Calculated elastic constant C44, Young's modulus and density for crystals of two elements

For 9 crystals of two elements, the table gives the elastic constant C44, Young's modulus and density as calculated with LDA using GPAW.

| crystal | structure | C44 (GPa) | Young's modulus (GPa) | density (g/cm³) |
|---|---|---|---|---|
| Pd3Sn | Cu3Au type | 85.7 | 188.8 | 11.90 |
| NaGe2 | CdI2 type | 10.2 | 46.7 | 4.18 |
| AlAs | wurtzite | 32.1 | 101.3 | 3.78 |
| TaN | rock salt | 69.8 | 374.8 | 15.81 |
| CeTe | rock salt | 8.8 | 73.5 | 7.52 |
| TaC | zinc blende | 92.3 | 232.6 | 11.92 |
| NbW2 | I4/mmm | 112.9 | 329.2 | 16.10 |
| SiGe | R-3m | 52.1 | 141.8 | 3.99 |
| HfO2 | fluorite | 77.0 | 329.0 | 11.21 |

A higher density mostly goes with a higher Young's modulus. Compared with AlAs, NaGe2 has the higher density (4.18 g/cm³ against 3.78 g/cm³) and still the lower Young's modulus (46.7 GPa against 101.3 GPa).

CeTe and SiGe form a further exception: CeTe has the higher density (7.52 g/cm³ against 3.99 g/cm³), yet its Young's modulus is lower than that of SiGe (73.5 GPa against 141.8 GPa). The highest density is found for NbW2 and the lowest for AlAs, with 16.10 g/cm³ and 3.78 g/cm³.